The table below lists the change in volume per atom, density of states near the Fermi level, substitution energy and distance to the site's neighbours of 15 point defects in crystals that contain tungsten, calculated with PBEsol in GPAW.

```
crystal   crystal structure                                                               defect  change in volume (%)  DOS within 0.4 eV of the Fermi level (states/eV per atom)  substitution energy (eV)  mean distance to neighbours (Å)
WMoSi4             I4_1/amd                                           Pb-doped, cell of 24 atoms                 5.725                                                      0.336                       7.8                           2.8123
W2C                   P-31m                                           Cl-doped, cell of 27 atoms                 3.704                                                      0.567                       5.6                           2.3223
TaNbW2C4               P3m1                                           Bi-doped, cell of 32 atoms                 3.060                                                      0.362                       7.7                           2.4061
WMoSi3Ge               P4mm                                           Sb-doped, cell of 24 atoms                 2.162                                                      0.180                       1.5                           2.7360
WB2                P6_3/mmc                                           Cl-doped, cell of 48 atoms                 2.137                                                      0.303                       5.9                           2.2700
Ti2Al9W              P4/mmm                                           Zr-doped, cell of 24 atoms                 1.643                                                      0.577                      -0.3                           2.8497
Al10WMo                P312                                           Hg-doped, cell of 36 atoms                 1.160                                                      0.207                       1.3                           2.8261
W3Si5Ge                  Cm                                           As-doped, cell of 27 atoms                 0.854                                                      0.183                       1.2                           2.6628
WSi2                 I4/mmm  Ta-doped, −3.6% biaxial strain in the (001) plane, cell of 27 atoms                 0.508                                                      0.185                      -0.1                           2.5871
TaCo6W               P4/mmm                                           Nb-doped, cell of 32 atoms                 0.352                                                      0.940                      -0.5                           2.5348
NbWC                 P4/nmm                                           Ta-doped, cell of 24 atoms                -0.039                                                      0.494                       0.0                           2.2201
WSiGe                  I4mm                                           Mo-doped, cell of 27 atoms                -0.069                                                      0.196                      -0.6                           2.6568
W2Si3Ge                Cmmm                                           Mo-doped, cell of 24 atoms                -0.077                                                      0.165                      -0.5                           2.6142
NbAl6W                 Cmmm                                           Zn-doped, cell of 32 atoms                -0.347                                                      0.276                      -0.2                           2.7857
WSiC2                   R3m                                            B-doped, cell of 28 atoms                -2.418                                                      0.363                       1.2                           1.7060
```

Change in volume per atom and substitution energy follow each other loosely: the crystals with a larger change in volume per atom are mostly those with a higher substitution energy. An exception is found for Nb-doped TaCo6W and B-doped WSiC2: Nb-doped TaCo6W has the larger change in volume per atom of the two (0.352 % against -2.418 %), yet its substitution energy is lower (-0.5 eV against 1.2 eV). Although the change in volume per atom is nearly equal for Sb-doped WMoSi3Ge (2.162 %) and Cl-doped WB2 (2.137 %), their substitution energy differs clearly: 1.5 eV against 5.9 eV.

All defects are taken as neutral, with energies given relative to the pure elements as the source and sink of atoms.